**Crystals that contain oxygen: band gaps from calculation**

For 8 crystals that contain oxygen, the band gaps were calculated with optB88-vdW in SIESTA 5.4.2, and the table gathers the results. These calculations start from structures that had already been relaxed with PBEsol. Mean atomic masses are fixed by the formula alone and are not outputs of the calculations.

```json
[
  {"crystal": "HfTa3O8 (Pmmm)", "mean atomic mass (u)": 70.78, "band gap (eV)": 0.0},
  {"crystal": "Sn2Bi2O7 (Fd-3m)", "mean atomic mass (u)": 69.76, "band gap (eV)": 2.8},
  {"crystal": "Zr4Al2CO (P312)", "mean atomic mass (u)": 55.86, "band gap (eV)": 0.0},
  {"crystal": "Ba2Ca2Cu3HgO8 (P4/mmm)", "mean atomic mass (u)": 54.63, "band gap (eV)": 0.0},
  {"crystal": "HfGe3O8 (P2)", "mean atomic mass (u)": 43.70, "band gap (eV)": 2.5},
  {"crystal": "SrTiO3 (cubic perovskite)", "mean atomic mass (u)": 36.70, "band gap (eV)": 1.9},
  {"crystal": "TiO2 (Pnma)", "mean atomic mass (u)": 26.62, "band gap (eV)": 3.1},
  {"crystal": "TiAl2O5 (Cmc2_1)", "mean atomic mass (u)": 22.73, "band gap (eV)": 3.3}
]
```

Compare HfTa3O8 and Sn2Bi2O7: nearly equal in mean atomic mass (70.78 u and 69.76 u), they differ clearly in band gap (0.0 eV and 2.8 eV). In most rows, mean atomic mass and band gap pull in opposite directions: a higher mean atomic mass usually comes with a smaller band gap.

One pair that goes against it is Sn2Bi2O7 and Ba2Ca2Cu3HgO8. Although Sn2Bi2O7 has the higher mean atomic mass, 69.76 u compared with 54.63 u, its band gap of 2.8 eV is larger than the 0.0 eV of Ba2Ca2Cu3HgO8. A mean band gap of 2.8 eV for the 3 crystals that contain titanium stands against 1.1 eV for all the others.